## Calculated volume per atom and density for crystals that contain titanium

For 8 crystals that contain titanium, we calculated the volume per atom and density with SCAN+rVV10 in VASP 6.6.1, and the results are gathered in the table below. The mean atomic mass is not a calculated result. It follows directly from the chemical formula.

| crystal | structure | volume per atom (Å³) | density (g/cm³) | mean atomic mass (u) |
|---|---|---|---|---|
| TiTa3Si8 | C222 | 14.2 | 7.964 | 67.95 |
| Ti5Ru3 | P4/mmm | 14.8 | 7.600 | 67.82 |
| Sr2TiTaNi2As4 | C222 | 20.1 | 6.798 | 82.11 |
| TiTe2 | R3m | 27.9 | 6.010 | 101.02 |
| SrTiNiAs2 | I-4m2 | 19.9 | 5.739 | 68.80 |
| TiN | WC type | 9.8 | 5.265 | 30.94 |
| Ti4C3 | Cmmm | 11.4 | 4.717 | 32.50 |
| Ti3AlN | Pm-3m | 13.9 | 4.412 | 36.92 |

The largest volume per atom in the table belongs to TiTe2 (27.9 Å³). The smallest volume per atom belongs to TiN (9.8 Å³). There is a general tendency for the volume per atom to be larger in crystals whose mean atomic mass is higher. An exception appears with TiTa3Si8 and Ti5Ru3. The volume per atom of TiTa3Si8 is smaller (14.2 Å³, against 14.8 Å³ for Ti5Ru3), even though TiTa3Si8 has the higher mean atomic mass (67.95 u, against 67.82 u).